## Calculated band gaps of crystals that contain bismuth

For 10 crystals that contain bismuth, the band gaps were calculated with BLYP, using VASP, and are collected in the table that follows. All structures entered the calculations in the form obtained from an earlier relaxation with r2SCAN. It should be kept in mind that the mean atomic mass follows from the formula alone and is not a computed result. Band gaps calculated with BLYP are usually smaller than measured ones.

| crystal | structure | mean atomic mass (u) | band gap (eV) |
|---|---|---|---|
| LaAl2BiO6 | I-42m | 49.78 | 2.69 |
| Rb2AgBiF6 | Fm-3m | 60.18 | 2.44 |
| Al2InBiAs2 | P3m1 | 87.93 | 0.00 |
| LaAl2BiO6 | R32 | 49.78 | 2.84 |
| Al2In2BiAs3 | Amm2 | 89.67 | 0.00 |
| CsRb3Ag2Bi2F12 | P-4m2 | 62.55 | 2.52 |
| Cs2AgBiF6 | Fm-3m | 69.67 | 2.70 |
| Cs3RbAg2Bi2F12 | P-4m2 | 67.29 | 2.64 |
| CsRbAgBiF6 | F-43m | 64.92 | 2.57 |
| Al4In2BiAs4P | P3m1 | 73.10 | 0.00 |

- A comparison of LaAl2BiO6 (I-42m) and Cs3RbAg2Bi2F12 is instructive. Their band gaps nearly coincide, at 2.69 eV and 2.64 eV, while their mean atomic masses are 49.78 u and 67.29 u.
- A general tendency may be observed here: the larger the band gap, the lower, as a rule, the mean atomic mass.
- The tendency does not hold in every case. Compare Cs2AgBiF6 and Rb2AgBiF6: the former has the larger band gap (2.70 eV against 2.44 eV), but its mean atomic mass is higher (69.67 u against 60.18 u).
- For the 3 crystals that contain indium, the mean band gap amounts to 0.00 eV, compared with 2.63 eV for the remainder of the table.